Crystals that contain platinum: Drude plasma energy, product of resistivity and mean free path and shear modulus

The table lists Drude plasma energy, product of resistivity and mean free path and shear modulus for 10 crystals that contain platinum, calculated with PBEsol in VASP.

| crystal | structure | Drude plasma energy (eV) | resistivity × mean free path (×10⁻¹⁶ Ω m²) | shear modulus (GPa) |
|---|---|---|---|---|
| Cu2Pt | Immm | 6.23 | 9.0 | 61.4 |
| CoPt | Pmma | 6.25 | 6.4 | 90.4 |
| PtIrW2 | Pmm2 | 5.38 | 10.4 | 196.5 |
| AuPt | R-3m | 6.88 | 8.1 | 53.4 |
| Al3NiPt | P3m1 | 5.35 | 15.7 | 83.8 |
| AlPt | R-3m | 7.06 | 10.6 | 61.9 |
| LiInPt2 | P4/mmm | 7.10 | 10.3 | 63.9 |
| NiPtRu2 | P-6m2 | 5.86 | 6.5 | 107.5 |
| NiPtMo2 | Pmm2 | 5.00 | 8.9 | 125.4 |
| Al2CoPt | P4/mmm | 5.89 | 11.0 | 68.4 |

- Where the shear modulus is higher, the Drude plasma energy is usually lower.
- The trend fails for CoPt against Al2CoPt. Shear modulus: 90.4 GPa and 68.4 GPa. Drude plasma energy: 6.25 eV and 5.89 eV. So CoPt has the higher shear modulus, yet its Drude plasma energy is higher.
- Of all crystals here, PtIrW2 has the highest shear modulus and AuPt the lowest.